## Calculated density, elastic constant C33 and Poisson's ratio of crystals that contain phosphorus

For each of 8 crystals that contain phosphorus, the table shows the density, elastic constant C33 and Poisson's ratio. These are calculated values (GFN1-xTB, tblite).

| crystal | structure | density (g/cm³) | C33 (GPa) | Poisson's ratio |
|---|---|---|---|---|
| GaAlP2 | P3m1 | 3.004 | 145.4 | 0.2673 |
| AlGa2In3P6 | P31m | 4.026 | 145.2 | 0.3052 |
| Ga3In2P5 | R3m | 4.160 | 139.4 | 0.2943 |
| Ga4SbAs2P | P3m1 | 4.864 | 126.2 | 0.3215 |
| Al8As4P3N | R3m | 3.188 | 120.8 | 0.3088 |
| Al3As2P | I-4m2 | 3.366 | 95.3 | 0.3004 |
| GaIn2AsP2 | I-4m2 | 4.791 | 90.4 | 0.3393 |
| B3PN2 | R32 | 2.112 | 23.2 | 0.2406 |

Crystals with a higher density tend to have a higher Poisson's ratio as well. Ga3In2P5 and Al8As4P3N run the other way. The density of Ga3In2P5, at 4.160 g/cm³, is higher than the 3.188 g/cm³ of Al8As4P3N, yet the Poisson's ratio of Ga3In2P5 is lower, at 0.2943 against 0.3088.